# Point defects in crystals that contain nitrogen: maximum gap near the Fermi level and distance to the site's neighbours

For 7 point defects in crystals that contain nitrogen, the table gives the maximum gap near the Fermi level and distance to the site's neighbours that Quantum ESPRESSO yields at the PBEsol level.

```
crystal,crystal structure,defect,max. gap near the Fermi level (eV),mean distance to neighbours (Å)
ScInN2,R-3m,"Cd-doped, cell of 28 atoms",1.9,2.36
Ga3InN4,Pmn2_1,16.7% Sn,0.4,2.11
Al2Ga2InN5,R3m,6.67% O,0.5,2.03
AlN,rock salt,"Si-doped, cell of 54 atoms",3.9,2.01
GaAlN2,P-4m2,25% Ge,2.4,1.93
AlGaIn2N4,P3m1,"Ge-doped, cell of 48 atoms",0.2,1.89
Si3N4,I-43d,"O-doped, cell of 28 atoms",3.7,1.82
```

The maximum gap near the Fermi level does not follow the distance to the site's neighbours in any clear way here.